For 13 crystals that contain scandium, the table gives the density and mean nearest-neighbour distance as calculated in UPET 0.3.1 at the PET-MAD-S 1.6 level. Mean atomic masses need no calculation of the kind above. They are read off the chemical formula.

| crystal | density (g/cm³) | mean atomic mass (u) | mean nearest-neighbour distance (Å) |
|---|---|---|---|
| Sc2Al2BN5 (R3m) | 3.3 | 22.5 | 1.8319 |
| ScAl2GaO6 (R3) | 4.6 | 26.5 | 1.8959 |
| ScAl2N3 (Cmc2_1) | 3.4 | 23.5 | 1.9234 |
| YScAl2N4 (Pmm2) | 4.7 | 30.5 | 2.0953 |
| Sc3AlGaN5 (Cm) | 4.8 | 30.2 | 2.1065 |
| MgScNO (P4/mmm) | 3.9 | 24.8 | 2.1842 |
| YScO3 (P-3m1) | 4.9 | 36.4 | 2.1940 |
| ScBiO3 (P6_3/mmc) | 6.5 | 60.4 | 2.2378 |
| ScHfN2 (P4/mmm) | 9.1 | 62.9 | 2.2468 |
| ScAlIn2As4 (P3m1) | 4.6 | 75.2 | 2.5680 |
| ScSi (Cmcm) | 3.4 | 36.5 | 2.5850 |
| NaSc2AgTeSe3 (Pmmm) | 5.3 | 73.2 | 2.8235 |
| La3ScIn2 (P-3m1) | 6.4 | 115.2 | 3.2636 |

Compared pair by pair, the crystal whose mean atomic mass is higher usually has the larger mean nearest-neighbour distance too. YScAl2N4 and MgScNO run counter to this tendency. The mean atomic mass of YScAl2N4 (30.5 u) exceeds that of MgScNO (24.8 u), whereas the mean nearest-neighbour distance of YScAl2N4 (2.0953 Å) is smaller than that of MgScNO (2.1842 Å). La3ScIn2 has the largest mean nearest-neighbour distance in the table, 3.2636 Å, and Sc2Al2BN5 has the smallest mean nearest-neighbour distance, 1.8319 Å.